## Crystals that contain oxygen, calculated band gaps

The 19 crystals that contain oxygen in the table come with their band gaps. These are r2SCAN results from VASP. We did not relax the structures again here. They had already been relaxed with PBEsol. The mean atomic mass follows directly from each formula.

```
crystal             structure  mean atomic mass (u)  band gap (eV)
Ge3Pb5O8                 Imm2                 86.37           1.04
Hf4Hg3SnO12              Im-3                 81.32           2.41
NbPbO3       cubic perovskite                 69.62           0.00
LaLu2YO6               Pmn2_1                 67.38           5.00
LaAgW2O8                 C2/m                 61.87           3.17
Ba3Nb2SnO9             P4/mmm                 57.37           0.00
GaCd4CuO6                P2/m                 56.58           0.00
BaSrSb4O12               P2/m                 50.22           3.65
Li2IrOsO6                  R3                 49.23           0.00
Zr3HfO8                  Pmm2                 48.35           4.70
CaZrTiPbO6               Pmm2                 48.24           2.74
ZnCdGeSnO6                 R3                 46.51           2.14
SrCaScReO6              F-43m                 45.49           0.00
LiNbAlBiO6                 Pm                 43.18           3.22
ZrHfTiSiO8                 P2                 39.47           3.10
Sc3TaO7                C222_1                 38.89           3.89
Rb2BrClO6                  Cm                 38.23           4.33
NiO                  P4_2/mmc                 37.35           0.00
TiSiO4                  F-43m                 23.32           4.60
```

We see no clear pattern between band gap and mean atomic mass in this set.